### Crystals that contain oxygen: effective hole mass and band gap

This table holds calculated values of the effective hole mass and band gap for 19 crystals that contain oxygen. The calculations were done in VASP at the PW91 level. Before these calculations, the structures were relaxed with a different method, PBEsol. The mean atomic mass is not a calculated result. It follows directly from the chemical formula.

<table>
<tr><th>crystal</th><th>structure</th><th>hole mass (mₑ)</th><th>mean atomic mass (u)</th><th>band gap (eV)</th></tr>
<tr><td>NbAlPb2O6</td><td>P4/mmm</td><td>0.5</td><td>63.03</td><td>0.8</td></tr>
<tr><td>MgZnSn2O6</td><td>R3</td><td>2.0</td><td>42.31</td><td>2.1</td></tr>
<tr><td>Ti3SnPb2O9</td><td>P4/mmm</td><td>0.4</td><td>54.71</td><td>1.3</td></tr>
<tr><td>ScAlO3</td><td>R3c</td><td>1.1</td><td>23.99</td><td>4.8</td></tr>
<tr><td>SrHf2PbO6</td><td>Amm2</td><td>0.7</td><td>74.78</td><td>3.5</td></tr>
<tr><td>TaNbAg2O6</td><td>R-3</td><td>1.8</td><td>58.56</td><td>1.4</td></tr>
<tr><td>CaSeO4</td><td>P6_222</td><td>3.6</td><td>30.51</td><td>3.9</td></tr>
<tr><td>ZrSiO4</td><td>P2_1</td><td>1.7</td><td>30.55</td><td>2.5</td></tr>
<tr><td>In2Au2S3O3</td><td>C2</td><td>0.8</td><td>76.78</td><td>0.4</td></tr>
<tr><td>Y2HfTiO7</td><td>Cm</td><td>1.6</td><td>46.92</td><td>4.2</td></tr>
<tr><td>CaTeO4</td><td>P6_222</td><td>3.8</td><td>38.61</td><td>2.4</td></tr>
<tr><td>Zr3HfO8</td><td>R-3m</td><td>0.7</td><td>48.35</td><td>3.4</td></tr>
<tr><td>AlAgGe2O6</td><td>R-3</td><td>3.0</td><td>37.61</td><td>2.0</td></tr>
<tr><td>Zr2HfSnO8</td><td>I-4</td><td>1.5</td><td>50.64</td><td>3.8</td></tr>
<tr><td>TiO2</td><td>P4_2/mnm</td><td>3.2</td><td>26.62</td><td>1.8</td></tr>
<tr><td>Hf3SnPb2O9</td><td>P4/mmm</td><td>0.5</td><td>80.84</td><td>2.2</td></tr>
<tr><td>Y2ZrHfO7</td><td>Cm</td><td>1.8</td><td>50.87</td><td>4.5</td></tr>
<tr><td>ScAgGe2O6</td><td>R-3</td><td>2.0</td><td>39.41</td><td>1.9</td></tr>
<tr><td>Au8SO3</td><td>P-42m</td><td>0.3</td><td>137.98</td><td>0.5</td></tr>
</table>

Crystals with a larger effective hole mass mostly have a lower mean atomic mass, although this is a tendency rather than a strict rule. An exception appears with MgZnSn2O6 and ScAlO3. The mean atomic mass of MgZnSn2O6 is higher (42.31 u, against 23.99 u for ScAlO3), even though MgZnSn2O6 has the larger effective hole mass (2.0 mₑ, against 1.1 mₑ).

Likewise, TaNbAg2O6 and Zr3HfO8 do not follow the tendency. With 1.8 mₑ, the effective hole mass of TaNbAg2O6 is larger than the 0.7 mₑ of Zr3HfO8, but its mean atomic mass of 58.56 u is higher than the 48.35 u found for Zr3HfO8. The effective hole mass ranges from 0.3 mₑ for Au8SO3 up to 3.8 mₑ for CaTeO4. Averaged over the 4 crystals that contain lead, the effective hole mass is 0.5 mₑ, compared with 1.9 mₑ for the remaining crystals.

Calculations of this kind do not tell us whether all of these crystals can actually be made. Some of them exist only on paper.